Crystals that contain titanium: calculated formation energy and mean nearest-neighbour distance

Calculated values of the formation energy and mean nearest-neighbour distance are presented for 14 crystals that contain titanium. The calculations were carried out with VASP at the LAK level.

```
crystal	formation energy (eV/atom)	mean nearest-neighbour distance (Å)
KYTi2O6 (Amm2)	-3.3501	2.041
Ca2Ti2O5 (P4/mmm)	-3.1723	2.110
Ba2TiSnO6 (Pmm2)	-3.0010	2.159
PbTiO3 (cubic perovskite)	-2.6526	2.150
HfTi4NbN6 (P3m1)	-1.6550	2.163
BaTiSe3 (P3m1)	-1.2940	2.759
TiTaNbN3 (Imm2)	-1.2809	2.149
TiVWN3 (Imm2)	-0.8967	2.082
TiTa3C4 (Cmmm)	-0.7871	2.227
TiPtSi2 (Pmmm)	-0.4482	2.598
TiAl2Co (P4/mmm)	-0.4088	2.562
TiTaSi2 (Cmmm)	-0.2886	2.586
Ti3NiSi8 (Pm-3m)	0.0218	2.346
Ti3Hg (Pm-3n)	0.1037	2.699
```

Of the crystals considered, BaTiSe3 has the largest mean nearest-neighbour distance, at 2.759 Å, whereas KYTi2O6 has the smallest, at 2.041 Å. On the whole, the data show a positive tendency, with a higher formation energy mostly found alongside a larger mean nearest-neighbour distance. BaTiSe3 and Ti3NiSi8 run counter to this tendency. The mean nearest-neighbour distance of BaTiSe3 (2.759 Å) exceeds that of Ti3NiSi8 (2.346 Å), whereas the formation energy of BaTiSe3 (-1.2940 eV/atom) is lower than that of Ti3NiSi8 (0.0218 eV/atom). Ca2Ti2O5 and TiVWN3 have nearly the same mean nearest-neighbour distance (2.110 Å and 2.082 Å) but clearly different values of the formation energy (-3.1723 eV/atom and -0.8967 eV/atom). Calculations of this kind do not establish whether all of these crystals can be synthesised, and some exist only on paper.